Crystals that contain cobalt and their shear modulus, bulk modulus, mean nearest-neighbour distance and minimum optical phonon frequency

Each row of the table is one of 6 crystals that contain cobalt. The columns give the shear modulus, bulk modulus, mean nearest-neighbour distance and minimum optical phonon frequency from GFN1-xTB calculations. Tblite was used for all of them.

```
crystal        shear modulus (GPa)  bulk modulus (GPa)  mean nearest-neighbour distance (Å)  min. optical phonon at Γ (cm⁻¹)
Co3PdSi4 (R3)                54.81                 163                                 2.41                            121.3
Co3PtSi4 (Pm)                67.13                 166                                 2.36                             94.8
Co3RhSi4 (R3)                65.33                 178                                 2.40                            144.6
Co3PdSi4 (Pm)                65.45                 162                                 2.36                            106.2
CoRu7 (Amm2)                121.63                 218                                 2.63                             99.3
CoSi (P2_13)                 74.44                 195                                 2.38                            165.0
```

A higher shear modulus usually means a higher bulk modulus in this table. The link is a tendency, not an exact one. An exception appears with Co3PtSi4 and Co3RhSi4. Of the two, Co3PtSi4 has the higher shear modulus: 67.13 GPa versus 65.33 GPa. Its bulk modulus, however, is lower: 166 GPa versus 178 GPa. CoRu7 has the highest shear modulus here, 121.63 GPa. Co3PdSi4 (R3) has the lowest, 54.81 GPa.